Calculated density, maximum atomic spin moment and density of states near the Fermi level for crystals of space group P4/nmm

We look at 8 crystals of space group P4/nmm in this table. The density, maximum atomic spin moment and density of states near the Fermi level were calculated with PBE, using VASP.

| crystal | density (g/cm³) | max. spin moment of an atom (μB) | DOS within 0.2 eV of the Fermi level (states/eV per atom) |
|---|---|---|---|
| LaCoPO | 6.17 | 0.5 | 0.307 |
| NaMnP | 3.62 | 1.5 | 0.552 |
| CrSbN | 6.27 | 0.2 | 0.562 |
| FeSbAsS | 5.84 | 2.0 | 0.633 |
| NaFeAs | 4.68 | 1.8 | 0.652 |
| CaMnBi2 | 7.74 | 3.7 | 0.680 |
| BaFeSbF | 6.00 | 2.3 | 0.802 |
| SmZnSi | 6.42 | 5.5 | 2.511 |

Compare the density of states near the Fermi level with the maximum atomic spin moment. On the whole, a higher density of states near the Fermi level comes with a larger maximum atomic spin moment. The tendency does not always hold. For CrSbN the density of states near the Fermi level is 0.562 states/eV per atom, for LaCoPO it is 0.307 states/eV per atom. The maximum atomic spin moment of CrSbN is 0.2 μB, which is smaller than the 0.5 μB of LaCoPO. The maximum atomic spin moment spans a range from 0.2 μB for CrSbN to 5.5 μB for SmZnSi.